Ionisation energy, minimum direct gap, mean nearest-neighbour distance and electron affinity of sheets that contain oxygen

The ionisation energy, minimum direct gap, mean nearest-neighbour distance and electron affinity listed here for 6 sheets that contain oxygen are calculated values. We obtained them with revPBE in SIESTA.

| crystal | ionisation energy (eV) | minimum direct gap (eV) | mean nearest-neighbour distance (Å) | electron affinity (eV) |
|---|---|---|---|---|
| SbBrO | 6.426 | 1.880 | 2.532 | 4.7 |
| V2Sn3O8 | 5.506 | 2.450 | 1.846 | 3.1 |
| V2O5 | 8.504 | 1.804 | 1.709 | 6.9 |
| MoO2 | 6.649 | 1.687 | 2.051 | 5.7 |
| WO2 | 6.370 | 1.848 | 2.063 | 5.0 |
| PtO2 | 7.090 | 2.108 | 2.063 | 5.4 |

As a rule, the electron affinity is larger where the ionisation energy is higher. This is a tendency, not a strict law. Compare SbBrO with WO2. Although SbBrO has the higher ionisation energy (6.426 eV, against 6.370 eV), its electron affinity of 4.7 eV is smaller than the 5.0 eV of WO2. The electron affinity ranges from 3.1 eV for V2Sn3O8 to 6.9 eV for V2O5.